# Calculated elastic constant C33, density and transverse speed of sound of crystals of four elements

For 18 crystals of four elements we have calculated the elastic constant C33, density and transverse speed of sound with MACE-MPA-0, using MACE, and the results are collected in the following table. The mean atomic mass in the table is not a result of the calculations. It follows directly from the formula.

| crystal | structure | C33 (GPa) | mean atomic mass (u) | density (g/cm³) | transverse speed of sound (km/s) |
|---|---|---|---|---|---|
| HfVCrN3 | I4mm | 308 | 53.91 | 8.9 | 3.169 |
| SrNbRu2Si2 | P4mm | 85 | 73.14 | 6.1 | 2.381 |
| Zr3HfV2N6 | P-3m1 | 453 | 53.17 | 7.8 | 3.721 |
| ScBiTeO2 | I4mm | 127 | 82.71 | 7.4 | 1.899 |
| Sc2CuAgS4 | I-4 | 74 | 48.70 | 3.5 | 1.703 |
| CoNiRuSi6 | I4mm | 214 | 43.02 | 5.2 | 2.734 |
| Ti3W3C2N4 | P3m1 | 350 | 64.60 | 10.8 | 2.737 |
| LaYTi2O6 | P4/mmm | 362 | 41.95 | 5.7 | 3.671 |
| GeSnTeSe | R3m | 26 | 99.48 | 5.8 | 1.534 |
| RbLiSO4 | P6_3 | 73 | 26.92 | 2.8 | 2.559 |
| Li2TaSbO6 | R3 | 254 | 41.26 | 6.3 | 3.834 |
| Hf2SnPbO6 | P4/mmm | 320 | 77.89 | 9.0 | 2.924 |
| Sr3Zr2RuO9 | P4/mmm | 307 | 46.02 | 5.4 | 3.813 |
| Ba2ScBiO6 | P4/mmm | 218 | 62.46 | 6.7 | 3.158 |
| MgZn4CdO6 | P3m1 | 185 | 41.19 | 5.2 | 2.546 |
| Ca2GaAgTe4 | I-42m | 33 | 96.02 | 4.1 | 1.191 |
| KBa2Ta3O9 | P-3m1 | 261 | 66.71 | 8.0 | 3.243 |
| Li2TaSbO6 | R-3 | 247 | 41.26 | 6.3 | 3.903 |

The elastic constant C33 spans a range from 26 GPa for GeSnTeSe up to 453 GPa for Zr3HfV2N6. As a broad tendency, the crystals with the higher elastic constant C33 are also those with the higher transverse speed of sound, but the tendency admits exceptions. Ti3W3C2N4 is an exception: its elastic constant C33 is higher than that of Li2TaSbO6 (R-3) (350 GPa against 247 GPa), yet its transverse speed of sound is lower, 2.737 km/s against 3.903 km/s. The 3 crystals that contain tellurium have a mean elastic constant C33 of 62 GPa, the others one of 247 GPa.